### Computed Debye temperature, maximum zone-centre phonon frequency without LO shift and bulk modulus for a set of crystals that contain palladium

This table contains calculated Debye temperature, maximum zone-centre phonon frequency without LO shift and bulk modulus for 12 crystals that contain palladium. Method: SevenNet-l3i5. Code: SevenNet 0.13.0.

| crystal | structure | elastic Debye temperature (K) | max. phonon at Γ, no LO shift (cm⁻¹) | bulk modulus (GPa) |
|---|---|---|---|---|
| Co2NiPd3Si3 | Pm | 357 | 424.1 | 181 |
| NiPd2IrSi4 | Pm | 309 | 392.5 | 165 |
| CoPdSi2 | Pmc2_1 | 348 | 378.8 | 158 |
| Zr3Al3Ag2Pd | P-62m | 258 | 334.2 | 116 |
| Co5Pd3 | Pm | 332 | 324.7 | 196 |
| AlGaCoPd | P4mm | 301 | 304.1 | 181 |
| FeCoNiPd | P2/m | 383 | 295.6 | 194 |
| PdPtSi | half-Heusler | 239 | 277.2 | 206 |
| Ga2Pd3Sn2 | Cm | 170 | 210.7 | 85 |
| MnPd9Pt2 | P-3m1 | 291 | 204.6 | 173 |
| In2NiPdSn4 | P-3m1 | 146 | 176.7 | 55 |
| In2Pd | P4/mmm | 125 | 162.9 | 63 |

No crystal in the table exceeds FeCoNiPd in Debye temperature (383 K), and none falls below In2Pd (125 K). The table shows a broad positive relation between maximum zone-centre phonon frequency without LO shift and Debye temperature: a higher maximum zone-centre phonon frequency without LO shift usually accompanies a higher Debye temperature. An exception is NiPd2IrSi4: its maximum zone-centre phonon frequency without LO shift is higher than that of FeCoNiPd (392.5 cm⁻¹ against 295.6 cm⁻¹), yet its Debye temperature is lower (309 K against 383 K).